## Crystals that contain cadmium compared by formation energies

We calculated the formation energies of 10 crystals that contain cadmium with LDA, using GPAW, and list them in the table. The mean atomic mass needs no calculation of the crystal, since it follows from the formula alone.

```
crystal	structure	mean atomic mass (u)	formation energy (eV/atom)
Mg4ZnCdO6	P-3m1	30.92	-2.485
LiCdAu2Rh4	Pmmm	115.62	0.154
AlCdCuHgSe4	I-4	89.93	-0.501
MgZn2CdO4	P4/mmm	41.43	-1.798
CdFeSb2S2	Pm	79.32	-0.284
CdGeBi2	P-4m2	150.75	0.164
ZnCdSn2O6	R3	51.12	-1.788
CdHgTeS	R3m	118.16	-0.310
Cd4PbSe5	Imm2	105.17	-0.462
Cd2HgF6	Immm	59.93	-2.106
```

Of the crystals in the table, CdGeBi2 has the highest formation energy, at 0.164 eV/atom, while Mg4ZnCdO6 has the lowest, at −2.485 eV/atom. On the whole, the mean atomic mass is higher where the formation energy is higher, although the rule is not strict.

CdFeSb2S2 and Cd4PbSe5 provide a counterexample. The formation energy of CdFeSb2S2 is higher (−0.284 eV/atom against −0.462 eV/atom), but the mean atomic mass of CdFeSb2S2 is lower (79.32 u against 105.17 u). If we separate the 3 crystals that contain oxygen from the rest, their mean formation energy is −2.024 eV/atom, compared with −0.478 eV/atom for the rest.